We ran WC calculations in FLEUR for 8 crystals that contain titanium. The table shows the resulting densities of states near the Fermi level. Before these calculations, the structures were relaxed with a different method, r2SCAN. The mean atomic mass is not a calculated result. It follows from the formula.

| crystal | mean atomic mass (u) | DOS within 0.2 eV of the Fermi level (states/eV per atom) |
|---|---|---|
| Ti2W3 (Fmmm) | 129 | 1.13 |
| TiTaCu2 (P-6m2) | 89 | 1.03 |
| TiCo3Ru3Mo (P4mm) | 78 | 1.16 |
| Ti2SiGe3 (C2) | 57 | 0.37 |
| TiTaAl4 (Amm2) | 56 | 0.43 |
| HfTi5Si4 (P4/m) | 53 | 0.80 |
| TiAl6W (C2/m) | 49 | 0.24 |
| TiV2Si6 (C222) | 35 | 0.34 |

As a rule, a higher density of states near the Fermi level comes with a higher mean atomic mass. There may be exceptions. Compare HfTi5Si4 (density of states near the Fermi level 0.80 states/eV per atom, mean atomic mass 53 u) with Ti2SiGe3 (density of states near the Fermi level 0.37 states/eV per atom, mean atomic mass 57 u). HfTi5Si4 has the higher density of states near the Fermi level, yet the lower mean atomic mass. The density of states near the Fermi level spans from 0.24 states/eV per atom for TiAl6W to 1.16 states/eV per atom for TiCo3Ru3Mo.